For 10 crystals that contain copper, the Debye temperature and shear modulus were computed with PBEsol in the unnamed plane-wave code, and the results appear in the table.

```
crystal,elastic Debye temperature (K),shear modulus (GPa)
Al5CuWMo (P4/mmm),539.4,109
Ta2Al5Cu (P4/mmm),445.4,85
AlCuO2 (P6_3/mmc),623.1,83
Al3NiCuRu (Amm2),460.2,69
GaCu7 (Fm-3m),382.4,62
ZnCu2GeS4 (I-42m),359.3,36
Zn2AlCuTe4 (I-42m),233.8,25
InCuSeS (Cc),254.3,25
CdCu2SnSe2S2 (Fmm2),246.2,23
Al2CuAuS4 (I-4),274.3,23
```

Broadly, the crystals with the higher Debye temperatures were also those with the higher shear moduli. A counterexample came from Al2CuAuS4 and Zn2AlCuTe4: with 274.3 K the Debye temperature of Al2CuAuS4 was higher than the 233.8 K of Zn2AlCuTe4, but its shear modulus of 23 GPa was lower than 25 GPa. Among the 4 crystals that contain sulfur, the shear modulus averaged 27 GPa, against 72 GPa among the rest.